## Computed density, lattice parameter a and Debye temperature for crystals of space group Im-3m that contain cobalt

Using UPET 0.3.1, I obtained the density, lattice parameter a and Debye temperature of 8 crystals of space group Im-3m that contain cobalt at the PET-OMat-S level. These calculated values are listed in the table.

```
crystal   density (g/cm³)   a (Å)  elastic Debye temperature (K)
Al4Co3Rh            6.621  5.7933                         537.05
Al3GaCo4            6.872  5.7158                         530.87
Al4CoNi3            5.960  5.7600                         493.07
Ti4Fe3Co            6.692  5.9195                         484.57
Ti4FeCo3            6.699  5.9462                         440.80
HfV3Co4             8.957  5.9463                         393.50
Ti4Co3Ni            6.668  5.9688                         340.55
Hf3VCo4            11.418  6.2070                         313.64
```

The Debye temperature ranges from 313.64 K for Hf3VCo4 to 537.05 K for Al4Co3Rh. The Debye temperature and the lattice parameter a broadly run against each other in this table. A higher Debye temperature usually comes with a smaller lattice parameter a. This does not hold for Al4Co3Rh and Al3GaCo4. Although Al4Co3Rh has the higher Debye temperature (537.05 K against 530.87 K), its lattice parameter a (5.7933 Å) is larger than that of Al3GaCo4 (5.7158 Å). Averaged over the 3 crystals that contain aluminium, the Debye temperature is 520.33 K. For the other crystals the mean is 394.61 K.